**Crystals of space group P2_1 that contain oxygen: computed band gaps**

Listed below are the band gaps of 10 crystals of space group P2_1 that contain oxygen. The values were calculated with GPAW 26.7.0 at the PBEsol level. The mean atomic mass column is determined by the formula of each crystal, not by the calculations.

| crystal | mean atomic mass (u) | band gap (eV) |
|---|---|---|
| VWO4 | 49.8 | 0.000 |
| ScTaO4 | 48.3 | 3.119 |
| ZrHfTi2O8 | 41.1 | 2.779 |
| ZrNbO4 | 41.4 | 0.000 |
| NbAlO4 | 30.6 | 2.385 |
| NbInTe2O2 | 82.5 | 0.383 |
| TiSiO4 | 23.3 | 3.962 |
| SiGeP2O | 35.7 | 0.924 |
| HfWO4 | 71.1 | 0.000 |
| SiO2 | 20.0 | 5.610 |

- ZrHfTi2O8 and ZrNbO4 have nearly the same mean atomic mass (41.1 u and 41.4 u) but clearly different band gaps (2.779 eV and 0.000 eV).
- A higher mean atomic mass is generally accompanied by a smaller band gap, although the trend is not strict.
- This tendency is not followed by ScTaO4 and SiGeP2O. Although the mean atomic mass of ScTaO4 is higher (48.3 u against 35.7 u), its band gap of 3.119 eV is larger than the 0.924 eV of SiGeP2O.
- The 3 crystals that contain silicon show a mean band gap of 3.499 eV, compared with 1.238 eV for the remaining ones.

Smaller band gaps than measured are usually obtained with PBEsol.